Maximum gap near the Fermi level and maximum atomic spin moment of point defects in crystals that contain magnesium

The table holds 17 point defects in crystals that contain magnesium. It lists their maximum gap near the Fermi level and maximum atomic spin moment. VASP was used to compute these with HSE06. The structures used here come from a relaxation with PBE.

```
crystal     crystal structure                                                                 defect  max. gap near the Fermi level (eV)  max. spin moment of an atom (μB)
MgZnCd2Te4                I-4                                             Al-doped, cell of 32 atoms                                1.44                             0.085
MgO                      R-3m  Mg vacancy, −2.4% biaxial strain in the (111) plane, cell of 31 atoms                                6.08                             0.203
MgTe                 wurtzite    I-doped, −0.5% biaxial strain in the (0001) plane, cell of 36 atoms                                2.82                             0.014
MgNiO2                   R-3m                                           Ni vacancy, cell of 27 atoms                                3.90                             1.592
MgZnO2                   P3m1                                              N-doped, cell of 32 atoms                                2.14                             0.564
MgCd2Se2S                Imm2    As-doped, −1.2% biaxial strain in the (001) plane, cell of 30 atoms                                1.16                             0.261
Mg3Te2Se               P6_3mc                                             Ga-doped, cell of 36 atoms                                1.77                             0.253
CsMgCl3              P6_3/mmc                                      Cs interstitial, cell of 31 atoms                                4.64                             0.132
Mg2CdO3                 I-4m2                                                                 25% Cu                                2.33                             0.757
MgV2O6                   C2/m                                            V vacancy, cell of 26 atoms                                2.70                             0.846
MgAlInO4                  R3m                                           Al vacancy, cell of 27 atoms                                2.19                             0.655
MgZnF4                   Cmmm                                             In-doped, cell of 24 atoms                                4.97                             0.501
Mg6Te5Se                 P3m1                                                                  5% Bi                                1.41                             0.354
MgRh2O4                spinel                                           Rh vacancy, cell of 27 atoms                                0.98                             0.623
MgMnTe2                 P-4m2                                             Ca-doped, cell of 32 atoms                                3.24                             4.421
Mg3ZnO4                 Pm-3m                                           Zn vacancy, cell of 31 atoms                                3.74                             0.166
MgZn2CdO4                  Pm                                                                 25% Cu                                2.21                             0.777
```

The maximum gap near the Fermi level ranges from 0.98 eV to 6.08 eV. The low end is the Rh vacancy in MgRh2O4. The high end is the Mg vacancy in MgO. No clear link between the maximum gap near the Fermi level and the maximum atomic spin moment appears in this table. Among the crystals here, 3 contain selenium. For these, the maximum gap near the Fermi level averages 1.45 eV. For all others it averages 3.10 eV.